For 11 point defects in crystals that contain oxygen I computed maximum gap near the Fermi level and maximum atomic spin moment at the PBE level in SIESTA. The table gives the values.

| crystal | crystal structure | defect | max. gap near the Fermi level (eV) | max. spin moment of an atom (μB) |
|---|---|---|---|---|
| TaSbO5 | C2/m | Ta vacancy, cell of 27 atoms | 1.4 | 1.06 |
| CsNaH2O2 | Pm | Na vacancy, cell of 47 atoms | 2.8 | 0.26 |
| ZnCdW2O8 | P2 | 12.5% N | 1.6 | 0.75 |
| ZrO2 | P2_1/c | 12.5% Nb | 2.9 | 0.67 |
| Na5MnO4 | Pmn2_1 | 12.5% N | 0.4 | 3.41 |
| Ta2O5 | Cmmm | 10% N | 0.7 | 0.66 |
| Li2TaNbO6 | R3 | F interstitial, cell of 41 atoms | 3.6 | 0.09 |
| HfO2 | P2_1/c | La-doped, cell of 24 atoms | 4.1 | 0.38 |
| LiTaO3 | R-3 | 12.5% W | 3.5 | 0.63 |
| Zr3HfO8 | Pmm2 | Zr vacancy (site 1 of 2), cell of 23 atoms | 3.4 | 0.72 |
| La3YO6 | P3m1 | La vacancy (site 1 of 3), cell of 29 atoms | 3.8 | 0.33 |

As a rule, the maximum gap near the Fermi level is smaller where the maximum atomic spin moment is larger, though not in every case. LiTaO3 with 12.5% W and the Na vacancy in CsNaH2O2 are an exception. LiTaO3 with 12.5% W has the larger maximum atomic spin moment (0.63 μB against 0.26 μB). Yet its maximum gap near the Fermi level is larger, at 3.5 eV against 2.8 eV. The largest maximum gap near the Fermi level in the table belongs to La-doped HfO2 (4.1 eV), the smallest to Na5MnO4 with 12.5% N (0.4 eV). A pair with similar maximum atomic spin moment but distinct maximum gap near the Fermi level is ZrO2 with 12.5% Nb (0.67 μB, 2.9 eV) and Ta2O5 with 10% N (0.66 μB, 0.7 eV).